Table 1 gives calculated values of formation energy and volume per atom for 9 crystals that contain cobalt. The calculations used PBE+U and were run in VASP. The mean atomic mass requires no calculation beyond the formula of each crystal.

| crystal | mean atomic mass (u) | formation energy (eV/atom) | volume per atom (Å³) |
|---|---|---|---|
| K2CoF5 (C2/m) | 29.01 | -2.71 | 15.6 |
| RbCo2F6 (Imma) | 35.26 | -2.50 | 15.6 |
| NaCo2BiO6 (P4mm) | 44.58 | -1.29 | 12.8 |
| Cs2KCoF6 (I4/mmm) | 47.78 | -2.79 | 19.2 |
| CoAuPO4 (Cmcm) | 50.12 | -1.58 | 11.8 |
| Sr3TaCoO7 (Aea2) | 51.23 | -2.95 | 14.0 |
| Ba2Co3O5 (Immm) | 53.15 | -1.91 | 14.3 |
| Co2Ge4Pb3O14 (P1) | 54.52 | -1.78 | 14.1 |
| CoAuF3 (R-3c) | 62.58 | -1.53 | 13.4 |

Where the volume per atom is larger, the formation energy is usually lower. A counterexample is found in RbCo2F6 and Sr3TaCoO7. With 15.6 Å³ against 14.0 Å³, RbCo2F6 has the larger volume per atom. With -2.50 eV/atom against -2.95 eV/atom, its formation energy is still higher than that of Sr3TaCoO7.